**Calculated lattice parameter c, formation energy and volume per atom of crystals of space group P-6 that contain arsenic**

The table below lists the lattice parameter c, formation energy and volume per atom of 10 crystals of space group P-6 that contain arsenic, calculated with PBE+U in VASP 6.6.1.

```
crystal       c (Å)  formation energy (eV/atom)  volume per atom (Å³)
Eu2Ag12As7    4.296                       -0.15                 20.56
Gd5Ni6Pd3As7  4.193                       -0.81                 17.51
Eu2Os12As7    4.115                        0.13                 16.38
Gd5Ni9As4P3   4.051                       -0.84                 15.96
Eu2Co3Cu9As7  3.950                       -0.20                 15.35
Gd2Mn9Cr3As7  3.677                       -0.32                 14.93
Gd2Mn12As7    3.658                       -0.36                 14.81
Gd2Ni12As7    3.856                       -0.52                 13.94
Eu2Fe12As4P3  3.681                       -0.37                 13.60
EuTmCo12As7   3.732                       -0.41                 13.56
```

As a rule, the larger the lattice parameter c, the larger the volume per atom, though not without exceptions. Not every pair follows this. For EuTmCo12As7 and Gd2Mn12As7 the lattice parameter c is 3.732 Å and 3.658 Å, and the volume per atom is 13.56 Å³ and 14.81 Å³, so EuTmCo12As7 has the larger lattice parameter c but the smaller volume per atom. The largest lattice parameter c in the table belongs to Eu2Ag12As7 (4.296 Å), the smallest to Gd2Mn12As7 (3.658 Å).